The table below lists the maximum atomic spin moments of 10 crystals that contain molybdenum, calculated with HSEsol in VASP 6.6.1. These values were computed on structures that had already been relaxed with PBEsol. I added the mean atomic mass for comparison. It comes from the formula, not from the calculations.

| crystal | structure | max. spin moment of an atom (μB) | mean atomic mass (u) |
|---|---|---|---|
| InMo4Se8 | F-43m | 0.235 | 86.95 |
| HfTi2MoO8 | Cmm2 | 1.570 | 41.51 |
| BaMoP2O8 | C2/m | 1.696 | 35.27 |
| Sr2NiMoO6 | Fm-3m | 1.703 | 42.59 |
| NiMoPb2O6 | Fm-3m | 1.715 | 66.50 |
| K2MoCl6 | Fm-3m | 1.766 | 42.98 |
| V3MoSe8 | C2/m | 1.806 | 73.38 |
| Ba2FeMoO6 | Fm-3m | 3.996 | 52.24 |
| Ba2FeMoO6 | P4/mmm | 4.164 | 52.24 |
| MnMoB2O6 | R-3 | 4.545 | 26.85 |

MnMoB2O6 has the largest maximum atomic spin moment in the table, 4.545 μB, and InMo4Se8 the smallest, 0.235 μB. In this table, the maximum atomic spin moment and the mean atomic mass are not related in any clear way. The maximum atomic spin moment is almost the same for BaMoP2O8 and NiMoPb2O6, 1.696 μB and 1.715 μB, while the mean atomic mass differs clearly, 35.27 u against 66.50 u. If you separate the 7 crystals that contain oxygen from the others, the mean maximum atomic spin moment comes to 2.770 μB for them and 1.269 μB for the rest.